For 13 crystals of three elements we calculated the bulk modulus and elastic constant C33 with SevenNet-l3i5 in SevenNet, and the results are gathered in the table below. Note on the columns: the mean atomic mass follows from the formula alone and does not depend on the calculations.

| crystal | structure | mean atomic mass (u) | bulk modulus (GPa) | C33 (GPa) |
|---|---|---|---|---|
| ZrWN2 | P-3m1 | 75.77 | 325.6 | 544.8 |
| CoNiCu | I4mm | 60.39 | 194.1 | 235.9 |
| Hg2SeS | P3m1 | 128.05 | 45.1 | 71.1 |
| HfCrSb2 | P-3m1 | 118.50 | 63.3 | 78.2 |
| Co2AuSn | P-6m2 | 108.39 | 129.8 | 214.8 |
| LiBiO3 | R-3c | 52.78 | 95.9 | 133.8 |
| Ti2TaAl3 | P4/mmm | 59.60 | 125.2 | 154.9 |
| LiAlSi | P4/nmm | 20.67 | 35.4 | 56.9 |
| MgZn4Se5 | R3m | 68.07 | 53.5 | 94.7 |
| Ta6Si2B | P-62m | 128.08 | 213.0 | 301.7 |
| Co2Ni2Pt | R3m | 86.07 | 159.6 | 233.3 |
| TiVO4 | P-42_1m | 27.13 | 218.7 | 370.4 |
| AlGa2P3 | P3m1 | 43.23 | 77.6 | 150.1 |

There is a general tendency for the bulk modulus to be higher in crystals whose elastic constant C33 is higher, with some exceptions. The tendency does not hold for MgZn4Se5 and HfCrSb2. Although the elastic constant C33 of MgZn4Se5 is higher (94.7 GPa against 78.2 GPa), its bulk modulus is lower than that of HfCrSb2 (53.5 GPa against 63.3 GPa). The elastic constant C33 ranges from 56.9 GPa for LiAlSi up to 544.8 GPa for ZrWN2.